### Table of volume per atom, density and net spin moment per atom for crystals of three elements

PBEsol calculations in VASP gave the volume per atom, density and net spin moment per atom listed here for 14 crystals of three elements. The mean atomic mass was not calculated but followed from the formula.

| crystal | structure | mean atomic mass (u) | volume per atom (Å³) | density (g/cm³) | net moment per atom (μB) |
|---|---|---|---|---|---|
| MnGaPt2 | Heusler | 129 | 14.43 | 14.8 | 1.025 |
| Nb5VPt2 | P-4m2 | 113 | 16.34 | 11.5 | 0.053 |
| HfAlCo2 | P4/mmm | 81 | 13.20 | 10.2 | 0.080 |
| MnFe7B4 | Cmm2 | 41 | 8.59 | 7.9 | 0.981 |
| TaVSe5 | Pmc2_1 | 90 | 23.85 | 6.2 | 0.115 |
| Zr3V3C4 | P3m1 | 47 | 12.90 | 6.1 | 0.203 |
| BaCu3O4 | Cmmm | 49 | 14.72 | 5.5 | 0.040 |
| FeMo4S8 | F-43m | 54 | 17.08 | 5.2 | 0.239 |
| CaMnZn2 | P4/nmm | 56 | 19.68 | 4.8 | 0.744 |
| BaMn4O8 | R-3m | 37 | 13.21 | 4.7 | 0.769 |
| Cr2SeS | P3m1 | 54 | 21.55 | 4.1 | 2.000 |
| KFeF3 | P4/mmm | 30 | 13.61 | 3.7 | 0.000 |
| MgMn3S4 | P-4m2 | 40 | 20.13 | 3.3 | 0.000 |
| LiVH4 | I4_1md | 10 | 7.86 | 2.2 | 0.333 |

In density, the table spanned 2.2 g/cm³ (LiVH4) to 14.8 g/cm³ (MnGaPt2). On the whole, a higher density went with a higher mean atomic mass in this table.

Against this tendency, MnFe7B4 had a higher density than CaMnZn2 (7.9 g/cm³ and 4.8 g/cm³) but a lower mean atomic mass (41 u and 56 u). Although the atoms of CaMnZn2 were heavier on average than those of MnFe7B4, CaMnZn2 was the less dense of the two, because its atoms took up more room (19.68 Å³ per atom against 8.59 Å³). Since density is the mean atomic mass divided by the volume per atom, this accounts for the difference.